Band gaps of selected crystals of three elements

For 9 crystals of three elements, the band gaps given below were computed with ABINIT at the PBE+D3 level. Prior to these calculations, all structures had been relaxed using PBE. The mean atomic mass requires no calculation and is obtained from the chemical formula.

```
crystal     structure  mean atomic mass (u)  band gap (eV)
SiGeO4          P-3m1                  27.5           3.68
BaHCl          P4/nmm                  57.9           3.47
NaHO             Cmcm                  13.3           2.86
AlGa3O6            Cm                  33.2           2.49
AlInS3            R3c                  47.6           1.39
CeSO     half-Heusler                  62.7           1.11
CeTeO    half-Heusler                  94.6           0.70
ZnCdTe2          P3m1                 108.2           0.62
HgCdTe2        Pmn2_1                 142.1           0.00
```

Of all entries, SiGeO4 shows the largest band gap, 3.68 eV, whereas the band gap of HgCdTe2, 0.00 eV, is the smallest. Crystals with a larger band gap tend to have a lower mean atomic mass. A counterexample is given by BaHCl and AlGa3O6. With a band gap of 3.47 eV, BaHCl exceeds AlGa3O6 (2.49 eV) in this respect, but its mean atomic mass, 57.9 u, is higher than the 33.2 u found for AlGa3O6. Averaged over the 3 crystals that contain tellurium, the band gap is 0.44 eV. The other crystals average 2.50 eV.